## Results for crystals that contain titanium: density of states near the Fermi level and minimum optical phonon frequency

Below are 9 crystals that contain titanium with their density of states near the Fermi level and minimum optical phonon frequency, as calculated in the unnamed plane-wave code with r2SCAN. The mean atomic mass is simply derived from the formula, so it does not depend on the calculations.

| crystal | structure | mean atomic mass (u) | DOS within 0.2 eV of the Fermi level (states/eV per atom) | min. optical phonon at Γ (cm⁻¹) |
|---|---|---|---|---|
| TiTaW2 | P4/mmm | 149.1 | 1.186 | 114.5 |
| TiTaW2 | P4mm | 149.1 | 1.106 | 108.2 |
| TiReSi | P-62m | 87.4 | 0.222 | 147.2 |
| Ti3TaGe2 | I4mm | 78.3 | 0.696 | 107.3 |
| TiSe | WC type | 63.4 | 0.197 | 254.8 |
| TiTaNb2C4 | P2/m | 57.8 | 0.331 | 119.7 |
| TiCu | P3m1 | 55.7 | 0.842 | 83.2 |
| TiNbMoC2 | R3m | 52.1 | 0.324 | 146.0 |
| Ti2AsC | R-3m | 45.7 | 0.587 | 194.6 |

On the whole, the minimum optical phonon frequency and the density of states near the Fermi level move in opposite directions: a higher minimum optical phonon frequency tends to come with a lower density of states near the Fermi level. TiTaW2 (P4/mmm) and Ti3TaGe2 do not follow this. The minimum optical phonon frequency of TiTaW2 (P4/mmm) is higher (114.5 cm⁻¹ versus 107.3 cm⁻¹), but its density of states near the Fermi level of 1.186 states/eV per atom is higher than the 0.696 states/eV per atom of Ti3TaGe2.